Calculated with r2SCAN in GPAW 26.7.0, the lattice parameter a, density and Fermi velocity of 8 crystals of space group P4/mmm that contain rhodium are collected in the table below.

<table>
<tr><th>crystal</th><th>a (Å)</th><th>density (g/cm³)</th><th>mean Fermi velocity (×10⁵ m/s)</th></tr>
<tr><td>TiAlRh2</td><td>3.11</td><td>8.2</td><td>3.370</td></tr>
<tr><td>TaCo2Rh</td><td>3.73</td><td>13.1</td><td>3.498</td></tr>
<tr><td>Al2CoRh</td><td>2.93</td><td>7.2</td><td>4.961</td></tr>
<tr><td>Al2PtRh</td><td>3.10</td><td>10.5</td><td>6.060</td></tr>
<tr><td>NbRh</td><td>2.86</td><td>10.3</td><td>6.253</td></tr>
<tr><td>Al2RhRu</td><td>4.21</td><td>8.0</td><td>6.496</td></tr>
<tr><td>Al2CuRh</td><td>2.98</td><td>6.9</td><td>7.385</td></tr>
<tr><td>Al2Rh</td><td>4.25</td><td>5.2</td><td>7.623</td></tr>
</table>

Fermi velocity and density tend to move in opposite directions here, with some exceptions. One exception: Al2PtRh has the higher Fermi velocity (6.060 ×10⁵ m/s against 3.370 ×10⁵ m/s for TiAlRh2), yet its density (10.5 g/cm³) is higher than that of TiAlRh2 (8.2 g/cm³).